The table below lists the mean nearest-neighbour distance, density and minimum direct gap of 8 crystals that contain silver, calculated with PBE in VASP.

| crystal | structure | mean nearest-neighbour distance (Å) | density (g/cm³) | minimum direct gap (eV) |
|---|---|---|---|---|
| K5AgTe3 | P-62m | 3.1773 | 2.8 | 1.177 |
| AgBr | rock salt | 2.9191 | 6.3 | 2.441 |
| Ag3BrCl2 | Immm | 2.7998 | 5.7 | 1.255 |
| Ag5AuCl6 | R3 | 2.5575 | 4.8 | 1.029 |
| GaInAg2S4 | I-4 | 2.4046 | 4.6 | 0.622 |
| TaNbAg2O6 | C2/c | 2.0482 | 6.6 | 2.209 |
| NbVAg2O6 | R3 | 1.9284 | 6.3 | 1.659 |
| NaAgGeO3 | Pmm2 | 1.9279 | 4.7 | 0.652 |

Of all entries, TaNbAg2O6 has the highest density, at 6.6 g/cm³, while K5AgTe3 has the lowest density, at 2.8 g/cm³. Where a crystal has a higher density than another, its minimum direct gap is in most cases larger as well. Exceptions exist, such as NaAgGeO3 compared with K5AgTe3. The density of NaAgGeO3 (4.7 g/cm³) is higher than that of K5AgTe3 (2.8 g/cm³), but its minimum direct gap (0.652 eV) is smaller than 1.177 eV.